Exercise: density, formation energy and mean nearest-neighbour distance for a set of crystals of four elements

Consider the following 8 crystals of four elements. Their density, formation energy and mean nearest-neighbour distance were calculated using CP2K at the optB88-vdW level, and the results are given in the table.

```
crystal     structure  density (g/cm³)  formation energy (eV/atom)  mean nearest-neighbour distance (Å)
Hf3Ti2NbN6       C2/m            10.32                     −1.9455                               2.1831
HfTiNbN3         P3m1             9.35                     −1.7980                               2.1790
ZrHfTi2S8        P2/m             4.11                     −1.6880                               2.4984
ZrHfTi2S8        P3m1             4.10                     −1.6866                               2.5029
ZrVCN             R3m             6.46                     −1.1474                               2.1723
Zr6AlSiC4       P-6m2             5.77                     −0.9092                               2.4028
ZnCu2SiSe4        I-4             5.03                     −0.3843                               2.3905
GaIn2Sb2As       P3m1             5.25                     −0.1368                               2.7126
```

Crystals with a larger mean nearest-neighbour distance tend, on the whole, to have a lower density. This does not hold for every pair. Although the mean nearest-neighbour distance of Hf3Ti2NbN6 (2.1831 Å) is larger than that of ZrVCN (2.1723 Å), the density of Hf3Ti2NbN6 is higher: 10.32 g/cm³ against 6.46 g/cm³. Splitting the table, the mean density is 8.71 g/cm³ for the 3 crystals that contain nitrogen and 4.85 g/cm³ for the remaining ones. With mean nearest-neighbour distances of 2.1831 Å and 2.1723 Å, Hf3Ti2NbN6 and ZrVCN are close in mean nearest-neighbour distance. Their densities, however, are 10.32 g/cm³ and 6.46 g/cm³ respectively. At one end of the range of densities stands Hf3Ti2NbN6, with 10.32 g/cm³. At the other end is ZrHfTi2S8 (P3m1), with 4.10 g/cm³.